We calculated the band gaps of 9 crystals of space group Cm with LDA, using GPAW, and collected the results in this table. Before these calculations, all structures had been relaxed with r2SCAN. The mean atomic mass is taken from the formula rather than from the calculations.

```
crystal	mean atomic mass (u)	band gap (eV)
ScAl2InSe6	68.76	0.80
Al2InSbP2	58.75	1.01
Si7Ge4C	41.59	0.00
Si4Ge3Pb2C3	65.06	0.00
In4Cu5Sn	89.57	0.00
Si4Ge5Sn	59.42	0.22
Al2Ga2PN3	33.30	0.00
AlIn3B2N6	39.76	0.78
Ga3InN4	47.50	1.03
```

There is no clear connection between the band gap and the mean atomic mass for these crystals. On average, the band gap is 0.72 eV for the 5 crystals that contain indium and 0.06 eV for the rest.